# Calculated electron mean free path at 300 K and electron–phonon coupling constant of crystals of space group P3m1

Listed below are 8 crystals of space group P3m1 together with their electron mean free path at 300 K and electron–phonon coupling constant. Each value is the result of a PBEsol calculation performed in the unnamed plane-wave code. These results do not demonstrate that all of the crystals can be made, and some exist only as hypothetical structures.

```
crystal   electron mean free path at 300 K (nm)  electron–phonon coupling λ
Nb3VCN3                                    6.99                       0.256
PdTeSe                                     7.21                       0.484
ZrHfTiN3                                   4.85                       0.694
InAuPdSb                                   9.04                       0.430
TaNbCN                                     3.92                       0.540
Nb2MoCN2                                  10.22                       0.178
TiNbN                                      9.42                       0.220
TaWN                                       1.98                       1.653
```

At the two ends of the range in electron mean free path at 300 K are TaWN, with 1.98 nm, and Nb2MoCN2, with 10.22 nm. A longer electron mean free path at 300 K mostly goes together with a smaller electron–phonon coupling constant in this table. One departure from the trend concerns PdTeSe and Nb3VCN3. With an electron mean free path at 300 K of 7.21 nm, PdTeSe lies above Nb3VCN3 at 6.99 nm, but its electron–phonon coupling constant, 0.484, is larger than that of Nb3VCN3, 0.256.